# Calculated density of states near the Fermi level, density and volume per atom for crystals that contain nitrogen

This table gives calculated density of states near the Fermi level, density and volume per atom for 17 crystals that contain nitrogen. All values come from PBE calculations that we run in VASP 6.6.1.

| crystal | structure | DOS within 0.2 eV of the Fermi level (states/eV per atom) | density (g/cm³) | volume per atom (Å³) |
|---|---|---|---|---|
| TiGa3N4 | Pm-3m | 0.280 | 6.52 | 9.961 |
| NbMoN2 | P4/mmm | 0.661 | 8.48 | 10.614 |
| ZrMo4N5 | Immm | 0.535 | 8.48 | 10.670 |
| HfTiNb2N4 | P2/m | 0.419 | 9.05 | 10.739 |
| Nb2CN | P4/nmm | 0.432 | 7.97 | 11.038 |
| ZrMoN2 | P6_3/mmc | 0.273 | 8.05 | 11.101 |
| Zr2HfTi2N5 | I4/mmm | 0.414 | 7.83 | 11.167 |
| AlTlNi6N2 | P4/mmm | 0.639 | 8.92 | 11.381 |
| ZrNbN2 | P4/mmm | 0.456 | 7.69 | 11.446 |
| Hf3CN2 | I4/mmm | 0.234 | 13.31 | 11.963 |
| Zr3HfN4 | I4/mmm | 0.319 | 8.78 | 12.017 |
| ZrHf3C2N2 | C2/m | 0.239 | 11.51 | 12.244 |
| Zr2CN | C2/m | 0.264 | 6.86 | 12.613 |
| HfTiSnN3 | P3m1 | 0.096 | 7.87 | 13.620 |
| Hf4Ru2BN | P-3m1 | 0.727 | 12.69 | 15.386 |
| Ti2HgN2 | P4mm | 0.522 | 6.25 | 17.241 |
| AlIn3As2N2 | R3m | 0.093 | 5.46 | 20.889 |

Sorting the crystals by density does not bring the density of states near the Fermi level into any clear order. If we split the table, the 7 crystals that contain hafnium reach a mean density of 10.15 g/cm³, and the rest reach 7.47 g/cm³.